### Crystals of space group Pmn2_1 that contain nitrogen, calculated maximum zone-centre phonon frequency without LO shift, minimum optical phonon frequency and lattice parameter c

Using UPET with PET-OMat-S, we computed the maximum zone-centre phonon frequency without LO shift, minimum optical phonon frequency and lattice parameter c of 13 crystals of space group Pmn2_1 that contain nitrogen. The table gives the values.

| crystal | max. phonon at Γ, no LO shift (cm⁻¹) | min. optical phonon at Γ (cm⁻¹) | c (Å) |
|---|---|---|---|
| VW2N3 | 688.71 | 100.2 | 4.910 |
| Ta2VN3 | 679.80 | 127.5 | 5.012 |
| VMo2N3 | 647.70 | 144.7 | 4.898 |
| TiWN | 631.77 | 122.5 | 4.727 |
| Al2PN | 613.17 | 101.0 | 5.557 |
| RuAsN | 597.02 | 148.9 | 4.729 |
| HfTiN | 564.36 | 71.4 | 5.122 |
| FeCoN | 561.43 | 120.1 | 4.540 |
| TiSiN | 550.52 | 119.4 | 5.091 |
| Ga2PN | 549.12 | 77.8 | 5.766 |
| ZrTiN | 537.43 | 91.3 | 5.181 |
| ZrHfN | 502.49 | 53.9 | 5.381 |
| In2PN | 467.71 | 47.5 | 6.278 |

The highest minimum optical phonon frequency in the table was found for RuAsN, at 148.9 cm⁻¹. The lowest minimum optical phonon frequency was that of In2PN, at 47.5 cm⁻¹. In most cases, the crystals with the larger lattice parameter c showed the lower minimum optical phonon frequency.

The trend did not hold for VMo2N3 and FeCoN: VMo2N3 had the larger lattice parameter c (4.898 Å, against 4.540 Å for FeCoN), but its minimum optical phonon frequency, 144.7 cm⁻¹, was higher than that of FeCoN, 120.1 cm⁻¹. VW2N3 and VMo2N3 had nearly the same lattice parameter c (4.910 Å and 4.898 Å) but clearly different minimum optical phonon frequencies (100.2 cm⁻¹ and 144.7 cm⁻¹). In the series Al2PN 101.0 cm⁻¹, Ga2PN 77.8 cm⁻¹, In2PN 47.5 cm⁻¹, where one element moved down its group, the minimum optical phonon frequency decreased at every step.